**Calculated lattice parameter c, volume per atom, formation energy and maximum zone-centre phonon frequency without LO shift for crystals of space group I-42d that contain tellurium**

The following table gathers the lattice parameter c, volume per atom, formation energy and maximum zone-centre phonon frequency without LO shift of 10 crystals of space group I-42d that contain tellurium. All values come from calculations with PET-OMat-S, carried out in UPET 0.3.1.

```
crystal  c (Å)  volume per atom (Å³)  formation energy (eV/atom)  max. phonon at Γ, no LO shift (cm⁻¹)
AlCuTe2  12.07                 27.98                       -0.34                                308.37
AlAuTe2  12.34                 30.89                       -0.30                                291.66
InCuTe2  12.63                 31.17                       -0.28                                161.56
Ga2SnTe  12.74                 31.43                       -0.16                                221.42
Sc2GeTe  13.11                 32.45                       -0.52                                255.35
LiInTe2  12.74                 34.14                       -0.65                                293.04
In2GeTe  13.08                 34.19                       -0.16                                225.16
MgHgTe2  13.25                 35.63                       -0.51                                243.00
Lu2GeTe  13.53                 36.02                       -0.58                                195.99
Tl2GeTe  13.50                 36.93                        0.05                                190.62
```

The table suggests that the lattice parameter c generally follows the volume per atom: crystals whose volume per atom is larger mostly have a lattice parameter c that is larger too. The tendency does not hold for LiInTe2 and Sc2GeTe. With a larger volume per atom (34.14 Å³ against 32.45 Å³), LiInTe2 still has a smaller lattice parameter c (12.74 Å against 13.11 Å). The lattice parameter c ranges from 12.07 Å for AlCuTe2 up to 13.53 Å for Lu2GeTe.